Computed Young's modulus and c-axis lattice thermal conductivity at 300 K for crystals of three elements

Using UPET, PET-MAD-S 1.6 calculations were carried out for 10 crystals of three elements. The table holds their calculated Young's modulus and c-axis lattice thermal conductivity at 300 K.

```
crystal          Young's modulus (GPa)  c-axis lattice thermal conductivity at 300 K (W/(m K))
HgAl2Se4 (I-4)                   54.58                                                    2.00
Al4GaN5 (R-3m)                  450.25                                                   13.20
InAlSb2 (R3m)                    58.13                                                   12.70
K4ZnAs2 (R-3m)                   23.42                                                    0.97
Ga5Sb3P2 (R3m)                   86.92                                                   13.54
AlB2N3 (I-4m2)                  548.73                                                  138.30
AlGa2N3 (P-3m1)                 408.26                                                   12.16
MgZnO2 (P-4m2)                  121.00                                                   31.96
Sr3SeS2 (P-3m1)                  80.62                                                    6.20
NaMgAs (P4/nmm)                  60.36                                                    1.33
```

AlB2N3 had the highest c-axis lattice thermal conductivity at 300 K, at 138.30 W/(m K), and K4ZnAs2 the lowest, at 0.97 W/(m K). The Young's modulus mostly rose with the c-axis lattice thermal conductivity at 300 K across the table. InAlSb2 and Sr3SeS2 went against this tendency. InAlSb2 had the higher c-axis lattice thermal conductivity at 300 K (12.70 W/(m K) against 6.20 W/(m K)), yet its Young's modulus (58.13 GPa) was lower than that of Sr3SeS2 (80.62 GPa). For the 3 entries that contain nitrogen, the mean c-axis lattice thermal conductivity at 300 K came to 54.55 W/(m K). For the others it came to 9.81 W/(m K).